Below are calculated values of band gaps for 16 crystals of space group P-42m. The calculations used G0W0@PBE in VASP 6.6.1. The geometries used here come from an earlier relaxation with PBEsol. The column of mean atomic mass comes from the formula, not from the calculations.

```
crystal,mean atomic mass (u),band gap (eV)
ZrHf3O8,63,6.061
Mg4Te2SeS,58,2.976
Al2GaBAs4,54,1.030
ZrHf2TiO8,52,5.379
Al4SbAs2P,51,1.175
AlGaIn2N4,48,1.455
Y2ScGaN4,44,1.264
Li2NbAgS4,43,3.847
Y2ScAlN4,38,1.701
HfTi3O8,38,3.991
Al2GaInN4,37,3.074
YAl2GaN4,34,2.956
ScAlGa2N4,33,3.674
ScAl2GaN4,28,4.198
ScGaB2N4,24,3.444
ScAlB2N4,19,3.254
```

The band gap ranges from 1.030 eV for Al2GaBAs4 to 6.061 eV for ZrHf3O8. In this set, the band gap does not follow the mean atomic mass in any clear way. Split the table into the 3 crystals that contain hafnium and the rest. The mean band gap is 5.144 eV for the first group and 2.619 eV for the second.